## Computed density and mean nearest-neighbour distance for a set of crystals of space group R-3m that contain nitrogen

Listed below are 11 crystals of space group R-3m that contain nitrogen and their density and mean nearest-neighbour distance, each computed in UPET 0.3.1 with PET-OMat-S.

```json
[
  {"crystal": "BaCN2", "density (g/cm³)": 3.5, "mean nearest-neighbour distance (Å)": 1.642},
  {"crystal": "Ti2SiN", "density (g/cm³)": 4.5, "mean nearest-neighbour distance (Å)": 2.243},
  {"crystal": "Ca2NCl", "density (g/cm³)": 2.8, "mean nearest-neighbour distance (Å)": 2.582},
  {"crystal": "Hf2PN", "density (g/cm³)": 11.4, "mean nearest-neighbour distance (Å)": 2.380},
  {"crystal": "TiCrN2", "density (g/cm³)": 5.8, "mean nearest-neighbour distance (Å)": 2.083},
  {"crystal": "Al3In2N5", "density (g/cm³)": 6.2, "mean nearest-neighbour distance (Å)": 2.147},
  {"crystal": "Hf3Ti2N5", "density (g/cm³)": 10.7, "mean nearest-neighbour distance (Å)": 2.205},
  {"crystal": "Zr5HfN8", "density (g/cm³)": 6.5, "mean nearest-neighbour distance (Å)": 2.136},
  {"crystal": "Sr2BBrN2", "density (g/cm³)": 3.7, "mean nearest-neighbour distance (Å)": 2.073},
  {"crystal": "SrZrN2", "density (g/cm³)": 5.8, "mean nearest-neighbour distance (Å)": 2.377},
  {"crystal": "Ti4MoN5", "density (g/cm³)": 6.1, "mean nearest-neighbour distance (Å)": 2.125}
]
```

The lowest density was calculated for Ca2NCl, 2.8 g/cm³, whereas Hf2PN reaches the highest density in the set, 11.4 g/cm³. The mean nearest-neighbour distances and densities in the table show no consistent connection. For the subset of 3 crystals that contain hafnium, the average density amounts to 9.5 g/cm³, whereas the other crystals average 4.8 g/cm³. For Hf2PN and SrZrN2, the mean nearest-neighbour distances agree closely (2.380 Å and 2.377 Å), while the density is 11.4 g/cm³ for the first and 5.8 g/cm³ for the second.